## Computed work function and density of states near the Fermi level for a set of films with (100) faces

For 6 films with (100) faces, the table reports work function and density of states near the Fermi level as obtained from calculations with LDA. These calculations were carried out in GPAW 26.7.0. Before these calculations, all structures had been relaxed with PBEsol.

| crystal | crystal structure | film | work function (eV) | DOS within 0.2 eV of the Fermi level (states/eV per atom) |
|---|---|---|---|---|
| CoCu(100) | C2/m | 16.2 Å | 5.23 | 0.943 |
| Co3Pd2Ir(100) | – | 8 Å, Ir at the surface | 5.04 | 1.354 |
| TaSiAs(100) | P4/nmm | 5.2 Å | 4.87 | 0.814 |
| TiVSi2(100) | – | 7 Å, V at the surface | 4.36 | 0.921 |
| TiSi(100) | Cmmm | 9.0 Å | 4.10 | 0.788 |
| Li2InAu(100) | – | 7 Å, Li at the surface | 3.43 | 0.478 |

Of the crystals listed, CoCu(100) has the largest work function, at 5.23 eV. The smallest work function belongs to Li2InAu(100), at 3.43 eV. Crystals with a higher density of states near the Fermi level tend to have a larger work function. Co3Pd2Ir(100) runs against this tendency when compared with CoCu(100). Its density of states near the Fermi level is higher, with 1.354 states/eV per atom as opposed to 0.943 states/eV per atom. Its work function, however, is smaller, with 5.04 eV as opposed to 5.23 eV.